Crystals that contain phosphorus: band gap and formation energy

Below are 13 crystals that contain phosphorus with their band gap and formation energy, all computed at the r2SCAN level using VASP.

| crystal | band gap (eV) | formation energy (eV/atom) |
|---|---|---|
| Al2PO5 (P-1) | 4.202 | -2.767 |
| HfP2S6 (Fdd2) | 2.722 | -0.831 |
| Ca2SiSnP4 (I-4) | 1.682 | -0.686 |
| Al3InAs2P2 (Pm) | 1.829 | -0.598 |
| Ga4InP5 (Cm) | 1.775 | -0.477 |
| Al3In3Sb2AsP3 (Aem2) | 0.231 | -0.403 |
| In4As3P (Amm2) | 0.275 | -0.383 |
| In5As2P3 (C2) | 0.644 | -0.378 |
| MgAs3P (Pc) | 0.364 | -0.311 |
| Be2GeSnP4 (I-4) | 1.183 | -0.304 |
| In4BiSbP2 (Pmm2) | 0.000 | -0.194 |
| Ag6AsPSe8 (Pm) | 0.491 | -0.136 |
| InP (NiAs type) | 0.000 | -0.026 |

Crystals with a larger band gap tend to have a lower formation energy. Despite a band gap of 1.183 eV, larger than the 0.231 eV of Al3In3Sb2AsP3, Be2GeSnP4 has a formation energy of -0.304 eV/atom, which is higher than the -0.403 eV/atom of Al3In3Sb2AsP3. Here too the tendency fails, for Ag6AsPSe8 and In4As3P. Ag6AsPSe8 has the larger band gap (0.491 eV against 0.275 eV), and still its formation energy is higher (-0.136 eV/atom against -0.383 eV/atom for In4As3P). Mean formation energy: -1.256 eV/atom for the 3 crystals that contain aluminium, -0.373 eV/atom for the others. In this set, the formation energy is highest for InP (-0.026 eV/atom) and lowest for Al2PO5 (-2.767 eV/atom). Calculations of this kind do not show whether all of these crystals can be made, and some exist only on paper.